The table lists the mean nearest-neighbour distance, formation energy and band gap of 7 crystals that contain sulfur, calculated with PBE in SIESTA 5.4.2. The mean atomic mass column is obtained from composition alone, not from the calculations.

| crystal | mean nearest-neighbour distance (Å) | formation energy (eV/atom) | band gap (eV) | mean atomic mass (u) |
|---|---|---|---|---|
| Na3S2O (P3) | 2.11 | −1.0842 | 1.01 | 24.85 |
| KMoS2 (P-1) | 2.58 | −0.9813 | 0.85 | 49.79 |
| Cu6SeS5 (P3m1) | 2.26 | −0.1278 | 0.00 | 51.71 |
| Mg4ZnTe3S2 (R3m) | 2.61 | −0.9477 | 1.37 | 60.95 |
| FeCo8Se6S2 (I4/mmm) | 2.25 | −0.1790 | 0.00 | 62.66 |
| Zn5TeSe3S (Imm2) | 2.47 | −0.6327 | 1.13 | 72.35 |
| Fe3Bi3S8 (R-3m) | 2.45 | −0.3045 | 0.00 | 75.07 |

A larger band gap is mostly accompanied by a lower formation energy. Compared with Na3S2O, Mg4ZnTe3S2 has a larger band gap (1.37 eV against 1.01 eV), while its formation energy is higher (−0.9477 eV/atom against −1.0842 eV/atom). A second exception is Zn5TeSe3S against KMoS2: the band gap of Zn5TeSe3S is larger (1.13 eV against 0.85 eV), yet its formation energy is higher (−0.6327 eV/atom against −0.9813 eV/atom).